For 15 crystals of space group P-6m2 that contain phosphorus, the minimum optical phonon frequency and volume per atom below were computed with PET-MAD-S 1.6 using UPET.

| crystal | min. optical phonon at Γ (cm⁻¹) | volume per atom (Å³) |
|---|---|---|
| HfGaP2F | 43.6 | 18.76 |
| Rb4PBr | 16.7 | 37.66 |
| KTiPBr2 | 77.7 | 28.32 |
| Zn3BiAs2P | -31.1 | 26.41 |
| TiWPC | 89.8 | 12.41 |
| Zr2Pb2P3Cl3 | -54.3 | 23.22 |
| Be3AlBi2P | -192.6 | 19.95 |
| Ta2AsP | 142.2 | 16.52 |
| Cu3BiP | -48.5 | 19.53 |
| KZrPBr2 | 65.2 | 31.41 |
| Ba2Cu2AsP | 72.3 | 24.23 |
| Be3GaBi2P | -210.0 | 20.35 |
| Mg2MoP2F | 84.7 | 17.14 |
| Ca2Y2P2C | 68.7 | 24.71 |
| BaLiP | 116.0 | 25.40 |

Sorting by volume per atom gives no clear order in minimum optical phonon frequency. Rb4PBr has the largest volume per atom in the table, 37.66 Å³, and TiWPC the smallest, 12.41 Å³. Any negative phonon frequency in the table is an imaginary one, and its presence means that this form of the structure is not stable.